This report covers 14 crystals that contain gallium. Their band gaps were obtained from HSE06 calculations carried out with VASP. Before these calculations, the structures had already been relaxed with PBEsol. The mean atomic mass is included for reference and is simply worked out from the formula of each crystal.

```
crystal             band gap (eV)  mean atomic mass (u)
Ti3Ga (P6_3/mmc)            0.000                  53.3
AlGaAg2Te4 (P3m1)           0.000                 102.9
Ga2InAuSb4 (Pmm2)           0.000                 117.3
GaAgSe2 (Pmn2_1)            0.000                  83.9
Al2GaSb2P (P3m1)            0.790                  66.4
AlGa4InAs6 (P3m1)           1.099                  72.5
GaB2P3 (Imm2)               1.161                  30.7
AlGaInBP4 (Cm)              1.242                  43.3
AlGaInAs3 (Cc)              1.460                  72.7
Al2Ga2InP5 (I-4m2)          2.082                  46.3
K4TaGaCl12 (R-3m)           2.585                  46.2
Sc3GaIn2N6 (Pm)             2.668                  43.2
Ga3PO7 (R3m)                5.394                  32.0
GaPO4 (I-4)                 6.757                  27.4
```

A smaller band gap is usually found in the crystals with a higher mean atomic mass, although not in every case. Compare K4TaGaCl12 with GaB2P3. Although K4TaGaCl12 has a higher mean atomic mass (46.2 u versus 30.7 u), its band gap is larger (2.585 eV versus 1.161 eV). A further exception is AlGaInAs3 compared with Ti3Ga: AlGaInAs3 has the higher mean atomic mass (72.7 u against 53.3 u), yet its band gap is larger (1.460 eV against 0.000 eV). Of the crystals in the table, 6 contain phosphorus. Their mean band gap is 2.904 eV, while the others have a mean of 0.977 eV.